Density and basal-plane lattice thermal conductivity at 300 K of crystals that contain zinc

The table below has 7 crystals that contain zinc in it. The columns are density and basal-plane lattice thermal conductivity at 300 K. None of it is measured. It all comes from PBEsol runs in VASP.

```
crystal     structure  density (g/cm³)  basal-plane lattice thermal conductivity at 300 K (W/(m K))
ZnS            P6_3mc             4.20                                                         35.3
Zn2SiGeSb4        I-4             5.40                                                         14.8
BaZn2P2         P-3m1             5.13                                                          6.9
ZnF2           rutile             4.91                                                          6.6
SrZn2As2        P-3m1             5.59                                                          6.1
ZnHgSeS           R3m             6.56                                                          3.4
Zn3Hg2SeS4      I-4m2             6.03                                                          1.6
```

Which crystal has the highest basal-plane lattice thermal conductivity at 300 K? That's ZnS, at 35.3 W/(m K). The lowest belongs to Zn3Hg2SeS4, at 1.6 W/(m K). The basal-plane lattice thermal conductivity at 300 K and the density mostly pull in opposite directions. The crystals with the higher basal-plane lattice thermal conductivity at 300 K tend to have the lower density. Here's an exception. The basal-plane lattice thermal conductivity at 300 K of Zn2SiGeSb4, 14.8 W/(m K), is higher than the 6.6 W/(m K) of ZnF2. Even so, the density of Zn2SiGeSb4 is higher: 5.40 g/cm³, where ZnF2 has 4.91 g/cm³.